Here we give the layer spacing, ionisation energy, electron affinity and mean nearest-neighbour distance for 6 sheets that contain bismuth. These are calculated values, obtained with rev-vdW-DF2 in Quantum ESPRESSO 7.5.

<table>
<tr><th>crystal</th><th>form</th><th>layer spacing (Å)</th><th>ionisation energy (eV)</th><th>electron affinity (eV)</th><th>mean nearest-neighbour distance (Å)</th></tr>
<tr><td>Bi2S3</td><td>2 layers</td><td>9.29</td><td>6.28</td><td>5.55</td><td>2.790</td></tr>
<tr><td>Bi2Se3</td><td>3 layers</td><td>9.65</td><td>5.75</td><td>5.35</td><td>2.916</td></tr>
<tr><td>PbBi2Te4</td><td>parallel, Te over a deeper Te</td><td>14.10</td><td>5.20</td><td>4.61</td><td>3.146</td></tr>
<tr><td>GeBi2Te4</td><td>parallel, Te over Bi</td><td>14.15</td><td>5.13</td><td>4.38</td><td>3.040</td></tr>
<tr><td>BiSbTe3</td><td>2 layers</td><td>10.24</td><td>5.12</td><td>4.63</td><td>3.078</td></tr>
<tr><td>SnBiSbTe4</td><td>2 layers</td><td>13.97</td><td>5.00</td><td>4.56</td><td>3.094</td></tr>
</table>

SnBiSbTe4 and Bi2S3 mark the lower and upper limits of the ionisation energy, with 5.00 eV and 6.28 eV respectively. In this set, a larger electron affinity generally comes with a higher ionisation energy, although the relation is not strict. BiSbTe3 goes against the trend when set beside PbBi2Te4. Its electron affinity is larger, 4.63 eV against 4.61 eV, while its ionisation energy is lower, 5.12 eV against 5.20 eV.